**Volume per atom, formation energy and band gap of crystals that contain aluminium**

The table holds calculated volume per atom, formation energy and band gap for 13 crystals that contain aluminium. The method was r2SCAN+D3(BJ), and the program was VASP 6.6.1.

```
crystal        structure  volume per atom (Å³)  formation energy (eV/atom)  band gap (eV)
Al2As3P4N3          P3m1                  27.1                      0.1968            0.0
AlB3P4              C2/m                  16.3                     -0.0255            0.0
Al4Sb3As3P4          R3m                  23.7                     -0.2108            0.0
Al4B4SbN7           Pmm2                  13.0                     -0.4835            0.0
NbAlAs2Cl2          P2/m                  20.7                     -0.5888            0.0
NbAlAs2I2           P2/m                  26.4                     -0.2718            0.0
Al3B3As2N4          P3m1                  13.0                     -0.1974            0.0
AlAu           CsCl type                  15.8                     -0.2479            0.0
AlAuTe2            I-42d                  29.5                     -0.3125            0.8
AlBPN         I2_12_12_1                  11.1                     -0.5555            1.0
Al6Ga2Te3Se5          Pm                  27.1                     -0.6172            1.3
AlIn2P3            I-4m2                  23.5                     -0.4656            1.9
AlPO4              I-42m                  11.7                     -2.5750            5.7
```

There is a trend. A larger band gap tends to go with a lower formation energy. Compare AlAuTe2 and NbAlAs2Cl2. The band gap is larger for AlAuTe2, 0.8 eV against 0.0 eV. Still, the formation energy of AlAuTe2 is higher, -0.3125 eV/atom against -0.5888 eV/atom.